### Results of a calculation of lattice parameters a for crystals of space group P-6m2

We calculated the lattice parameters a of 7 crystals of space group P-6m2 with RPBE+D3 as implemented in VASP, and the table that follows reports the values obtained. No calculation was needed for the mean atomic mass, which is obtained directly from the chemical formula.

```json
[
  {"crystal": "AlGaIn2Se6", "a (Å)": 4.22, "mean atomic mass (u)": 80.0},
  {"crystal": "ZnSnN2", "a (Å)": 3.47, "mean atomic mass (u)": 53.0},
  {"crystal": "AlGaIn2S6", "a (Å)": 3.98, "mean atomic mass (u)": 51.9},
  {"crystal": "AlGaIn2O6", "a (Å)": 3.32, "mean atomic mass (u)": 42.2},
  {"crystal": "ZnGeN2", "a (Å)": 3.27, "mean atomic mass (u)": 41.5},
  {"crystal": "Al4SeS3", "a (Å)": 3.63, "mean atomic mass (u)": 35.4},
  {"crystal": "ZnSiN2", "a (Å)": 3.15, "mean atomic mass (u)": 30.4}
]
```

The lattice parameter a spans a range from 3.15 Å for ZnSiN2 up to 4.22 Å for AlGaIn2Se6. Crystals with a larger lattice parameter a tend to have a higher mean atomic mass as well, although the trend is not strict. Not all crystals follow the trend, as Al4SeS3 and AlGaIn2O6 show. The lattice parameter a is larger for Al4SeS3 (3.63 Å versus 3.32 Å), but the mean atomic mass of Al4SeS3, 35.4 u, is lower than that of AlGaIn2O6, 42.2 u. If only the 3 crystals that contain zinc are considered, the average lattice parameter a is 3.30 Å, whereas the other crystals give an average of 3.79 Å.